# Calculated Fermi velocity, net spin moment per atom and formation energy of crystals of two elements

The table lists the Fermi velocity, net spin moment per atom and formation energy of 6 crystals of two elements, all calculated with PBE in SIESTA.

```
crystal  structure  mean Fermi velocity (×10⁵ m/s)  net moment per atom (μB)  formation energy (eV/atom)
CoGe     CsCl type                           4.081                       0.4                      0.0392
NiPd       WC type                           1.926                       0.5                      0.1018
FeCo          Cmmm                           3.785                       2.2                     -0.0336
FePd3         Pmmm                           3.866                       1.0                     -0.1107
NiPd         P-3m1                           1.946                       0.5                      0.0801
CoCu3         Pmmm                           3.013                       0.4                      0.1372
```

The formation energy and the Fermi velocity tend to move in opposite directions: a higher formation energy usually comes with a lower Fermi velocity. The tendency does not hold for CoGe and FeCo. The formation energy of CoGe is higher (0.0392 eV/atom against -0.0336 eV/atom), but its Fermi velocity is higher (4.081 ×10⁵ m/s against 3.785 ×10⁵ m/s).